### Calculated surface energy and density of states near the Fermi level for films with (0001) faces

This entry records surface energy and density of states near the Fermi level of 13 films with (0001) faces. The values were calculated with PBEsol, using Quantum ESPRESSO.

```
crystal       crystal structure    film  surface energy (J/m²)  DOS within 0.2 eV of the Fermi level (states/eV per atom)
Pd(0001)                    hcp  11.4 Å                   1.60                                                        2.3
Ti(0001)                    hcp   9.2 Å                   2.16                                                        1.7
Zr2Ta3(0001)               R-3m  14.6 Å                   2.02                                                        1.5
La(0001)               P6_3/mmc   5.9 Å                   0.78                                                        1.5
WMo3(0001)                 R-3m   3.6 Å                   3.48                                                        1.5
Co2Ni(0001)           CdI2 type   6.0 Å                   2.70                                                        1.4
ScCd3(0001)            P6_3/mmc   4.8 Å                   0.95                                                        1.2
Ru3W(0001)             P6_3/mmc   4.3 Å                   2.78                                                        1.1
NbSi2(0001)              P6_222  10.9 Å                   2.54                                                        0.8
W4Mo(0001)                 R-3m  13.6 Å                   3.87                                                        0.6
CuS(0001)              P6_3/mmc   5.4 Å                   0.77                                                        0.5
In(0001)                    hcp  13.2 Å                   0.47                                                        0.5
Al3Ni2(0001)              P-3m1   9.7 Å                   1.84                                                        0.3
```

The surface energy and the density of states near the Fermi level did not follow each other in any clear way here. The surface energy was almost equal for La(0001) and CuS(0001), at 0.78 J/m² and 0.77 J/m², while the density of states near the Fermi level differed clearly, at 1.5 states/eV per atom and 0.5 states/eV per atom.